**Mean nearest-neighbour distance and minimum direct gap in crystals that contain zinc**

Below are 10 crystals that contain zinc. For each, the mean nearest-neighbour distance and minimum direct gap are given. The values come from HSE06 calculations in the unnamed code.

```
crystal   structure  mean nearest-neighbour distance (Å)  minimum direct gap (eV)
ZnWN2      P6_3/mmc                               2.1274                     2.37
ZnHgSe2      Pna2_1                               2.5192                     1.01
ZnCN2         I-42d                               1.4134                     5.25
ZnS             R3m                               2.3489                     3.32
MgZn2P2       P-3m1                               2.4854                     2.05
ZnGeSb2       I-42d                               2.6484                     0.48
Sr2ZnAsP     Cmc2_1                               2.7316                     1.23
ZnGeO3          R-3                               1.8939                     4.63
MgZn2N2       P-3m1                               2.0842                     1.46
ZnAlPS          R3m                               2.3284                     3.08
```

ZnCN2 has the largest minimum direct gap in the table, 5.25 eV. ZnGeSb2 has the smallest minimum direct gap, 0.48 eV. The minimum direct gap and the mean nearest-neighbour distance tend to move in opposite directions. A larger minimum direct gap usually comes with a smaller mean nearest-neighbour distance. Not every pair fits. For ZnS the minimum direct gap is 3.32 eV and the mean nearest-neighbour distance is 2.3489 Å. For MgZn2N2 they are 1.46 eV and 2.0842 Å. The mean nearest-neighbour distance of ZnS is larger, although its minimum direct gap is larger.